### Table of maximum gap near the Fermi level and maximum atomic spin moment for point defects in crystals that contain silicon

The table lists 11 point defects in crystals that contain silicon with their maximum gap near the Fermi level and maximum atomic spin moment. Every value comes from my PBEsol+D3(BJ) calculations in SIESTA. The crystal structures I started from were relaxed with PBE.

```
crystal     crystal structure                                                                 defect  max. gap near the Fermi level (eV)  max. spin moment of an atom (μB)
Si3N4                   I-43d                                              C-doped, cell of 28 atoms                                2.28                             0.492
Si2SnO6                    C2                                             Ga-doped, cell of 36 atoms                                3.09                             0.147
Mg4Si3SnN8                 C2                                             Ga-doped, cell of 32 atoms                                2.59                             0.124
Ge2SiN4                P2_1/m                                              C-doped, cell of 28 atoms                                1.70                             0.713
Si5GeN8                    Pm                                              S-doped, cell of 28 atoms                                1.54                             0.467
SiO2                       C2                                              B-doped, cell of 24 atoms                                5.60                             0.456
SiGeN2O                    Cm  Ge vacancy, −1.5% biaxial strain in the (001) plane, cell of 34 atoms                                2.62                             0.760
Li4SiO4                   P-1                                              N-doped, cell of 36 atoms                                3.44                             0.651
Mg2SiSnN4                  C2                                             Bi-doped, cell of 32 atoms                                1.18                             0.254
Al2Ga2SiO8                 Cm                                             Zn-doped, cell of 26 atoms                                2.89                             0.195
Mg2SiGeN4                  Pc                                           Si vacancy, cell of 31 atoms                                2.05                             0.731
```

As far as I can tell, knowing the maximum gap near the Fermi level of a crystal in this set tells you little about its maximum atomic spin moment. The Ge vacancy in SiGeN2O comes out on top in maximum atomic spin moment at 0.760 μB, while Ga-doped Mg4Si3SnN8 sits at the bottom with 0.124 μB.